### Table of maximum zone-centre phonon frequency without LO shift, formation energy, minimum optical phonon frequency and elastic constant C12 for crystals with the Heusler structure

For 7 crystals with the Heusler structure, the maximum zone-centre phonon frequency without LO shift, formation energy, minimum optical phonon frequency and elastic constant C12 given below were calculated with optB88-vdW using VASP.

<table>
<tr><th>crystal</th><th>max. phonon at Γ, no LO shift (cm⁻¹)</th><th>formation energy (eV/atom)</th><th>min. optical phonon at Γ (cm⁻¹)</th><th>C12 (GPa)</th></tr>
<tr><td>Li2TiAl</td><td>457</td><td>0.04</td><td>228</td><td>43.87</td></tr>
<tr><td>Al2CoPt</td><td>314</td><td>−0.78</td><td>156</td><td>146.72</td></tr>
<tr><td>TaW2Mo</td><td>213</td><td>−0.08</td><td>162</td><td>182.27</td></tr>
<tr><td>TaNbW2</td><td>227</td><td>−0.08</td><td>158</td><td>177.65</td></tr>
<tr><td>AlRu2Mo</td><td>299</td><td>−0.30</td><td>136</td><td>212.67</td></tr>
<tr><td>Mg2AuAs</td><td>211</td><td>−0.49</td><td>56</td><td>40.93</td></tr>
<tr><td>Al2CoNi</td><td>337</td><td>−0.62</td><td>188</td><td>151.21</td></tr>
</table>

Knowing the elastic constant C12 of one of these crystals gives little indication of its formation energy. AlRu2Mo shows the highest elastic constant C12 in the table (212.67 GPa), while Mg2AuAs shows the lowest elastic constant C12 (40.93 GPa).